The table lists the net spin moment per atom and formation energy of 11 crystals of space group C2/m, calculated with PBE in SIESTA 5.4.2. The column for mean atomic mass is taken from the formula of each crystal rather than calculated.

\begin{tabular}{lrrr}
\hline
crystal & mean atomic mass (u) & net moment per atom (μB) & formation energy (eV/atom) \\
\hline
CrPdO2 & 47.60 & 0.000 & -1.418 \\
CrPtO2 & 69.77 & 0.000 & -1.385 \\
Mg2Cu3O5 & 31.92 & 0.001 & -1.357 \\
PtMoPb2H12 & 44.85 & 0.141 & 0.266 \\
MnPt3O8 & 64.01 & 0.254 & -0.822 \\
TiV2WSe8 & 80.45 & 0.294 & -0.606 \\
LaYCo4P4 & 58.74 & 0.300 & -0.984 \\
Cr2CuS4 & 42.25 & 0.367 & -0.530 \\
CoPd2Rh & 93.67 & 0.922 & 0.096 \\
Co2NiPdPt2 & 112.19 & 0.955 & -0.051 \\
Cr3Te4 & 95.20 & 1.429 & -0.197 \\
\hline
\end{tabular}

There is a general tendency for the net spin moment per atom to be larger in crystals where the formation energy is higher. The tendency does not hold for PtMoPb2H12 and Cr2CuS4. With a formation energy of 0.266 eV/atom against -0.530 eV/atom, PtMoPb2H12 still has a net spin moment per atom of 0.141 μB, which is smaller than the 0.367 μB of Cr2CuS4.